This table holds calculated transverse speed of sound, elastic constant C12 and elastic constant C13 for 13 crystals of four elements. The method was SevenNet-l3i5, run in SevenNet 0.13.0.

| crystal | structure | transverse speed of sound (km/s) | C12 (GPa) | C13 (GPa) |
|---|---|---|---|---|
| TaNbW5Mo | R3m | 2.1 | 230.5 | 220 |
| Nb3Co3Si2Ge | P-6 | 3.0 | 147.2 | 188 |
| CrMoSiC | R3m | 2.6 | 154.3 | 170 |
| LaTiAl2O6 | P-3m1 | 3.4 | 112.0 | 166 |
| YScAl2O6 | P-3m1 | 4.5 | 125.5 | 143 |
| Ti3Al2Mo3C4 | P3m1 | 3.7 | 126.2 | 142 |
| Co2NiMoSi8 | R3m | 2.5 | 153.9 | 140 |
| TiVMnFe | P4mm | 2.3 | 153.2 | 136 |
| Ce2TiAlO6 | P4/mmm | 3.8 | 123.7 | 119 |
| Sr2CaRu3O9 | P4/mmm | 3.0 | 118.5 | 114 |
| Mg3GaInO6 | R3m | 3.4 | 103.4 | 85 |
| GaBiTeO6 | P312 | 2.8 | 113.1 | 81 |
| InCoAu2Bi | P3m1 | 0.9 | 64.5 | 21 |

Of all the crystals here, TaNbW5Mo has the highest elastic constant C13: 220 GPa. At the other end sits InCoAu2Bi, with 21 GPa. Compare the elastic constant C12 with the elastic constant C13. In most cases the crystal whose elastic constant C12 is higher also has the higher elastic constant C13. TiVMnFe is an exception. Its elastic constant C12 is higher than that of LaTiAl2O6 (153.2 GPa against 112.0 GPa). Yet its elastic constant C13 is lower: 136 GPa against 166 GPa. 4 crystals in the table contain molybdenum. Their mean elastic constant C13 is 168 GPa. The rest average 117 GPa.